Using VASP 6.6.1 and r2SCAN, I worked out the minimum direct gap, minimum optical phonon frequency and mean nearest-neighbour distance of 12 crystals of space group Pm-3m. The results are gathered in the table. Unlike the other values, the mean atomic mass comes straight from the chemical formula.

```
crystal   minimum direct gap (eV)  min. optical phonon at Γ (cm⁻¹)  mean nearest-neighbour distance (Å)  mean atomic mass (u)
Cs3TeF                       2.80                             34.5                                3.167                   109
Sr3BiN                       0.57                             71.7                                2.832                    97
Rb3TeF                       2.79                             49.4                                2.992                    81
Ca3BiCl3                     2.16                             46.9                                3.002                    62
CaCd3O4                      1.40                             99.9                                2.370                    55
K3TeF                        3.12                             82.5                                2.846                    53
Ca3SbN                       0.72                            112.8                                2.631                    51
Ca3SnO                       0.15                            102.3                                2.614                    51
Ca3AsN                       1.08                             95.6                                2.573                    42
Ca3GeO                       0.24                             96.4                                2.553                    42
Li3BrO                       5.16                            165.6                                2.142                    23
Li3ClO                       5.61                            158.0                                2.087                    14
```

Li3BrO has the highest minimum optical phonon frequency here (165.6 cm⁻¹), while Cs3TeF sits at the other end with 34.5 cm⁻¹. I see a general tendency for the minimum optical phonon frequency to be lower when the mean nearest-neighbour distance is larger. It is a tendency, not a law.

Ca3SbN and Ca3GeO break the pattern. With 2.631 Å, Ca3SbN has the larger mean nearest-neighbour distance (against 2.553 Å for Ca3GeO), while its minimum optical phonon frequency of 112.8 cm⁻¹ is higher than the 96.4 cm⁻¹ of Ca3GeO. Splitting the table in two, I get a mean minimum optical phonon frequency of 124.4 cm⁻¹ for the 5 crystals that contain oxygen and of 70.5 cm⁻¹ for the rest.